Calculations with SevenNet-0 in SevenNet 0.13.0 gave the defect formation energy and outward shift of the neighbours shown below for 12 point defects in crystals that contain selenium.

```
crystal       crystal structure                                                                 defect  defect formation energy (eV)  mean outward shift of neighbours (Å)
In4TeSeS2                     –                Te-on-S antisite (site 1 of 2), sheet, cell of 32 atoms                          0.24                                 0.148
InAgSe2                   I-42d                                    Ag-on-Se antisite, cell of 32 atoms                          2.08                                 0.110
AlTlSeS                     R3m                                     Se-on-S antisite, cell of 28 atoms                          0.23                                 0.076
Ca4Te3Se                  Pm-3m                            Ca vacancy (next to 6 Te), cell of 31 atoms                          3.81                                 0.016
InSbSe3                       –                     Se vacancy (next to 3 Sb), sheet, cell of 34 atoms                          0.40                                 0.041
GeSeS                         –                                    Se vacancy, sheet, cell of 35 atoms                         −0.08                                 0.278
PdTeSe                     P3m1                                           Pd vacancy, cell of 26 atoms                          1.11                                 0.322
ZnHgTeSe                   Pmm2  Te vacancy, +0.5% biaxial strain in the (100) plane, cell of 31 atoms                          1.23                                −0.088
Cd3Hg3Te4Se2               P3m1                             Hg vacancy (site 3 of 3), cell of 35 atoms                          0.98                                −0.321
GaSe                          –                             Se-on-Ga antisite, sheet, cell of 64 atoms                          3.05                                 0.139
Cd2SeS                     R-3m                                     Se-on-S antisite, cell of 28 atoms                          0.05                                 0.055
MgSn2Se2S                 P-3m1                                           Mg vacancy, cell of 23 atoms                          2.08                                 0.134
```

The Ca vacancy in Ca4Te3Se has the highest defect formation energy in the table, 3.81 eV, and the Se vacancy in GeSeS the lowest, −0.08 eV. For these crystals, the defect formation energy is not a useful indicator of the outward shift of the neighbours. Conventions: neutral defects, atoms exchanged with the pure elements.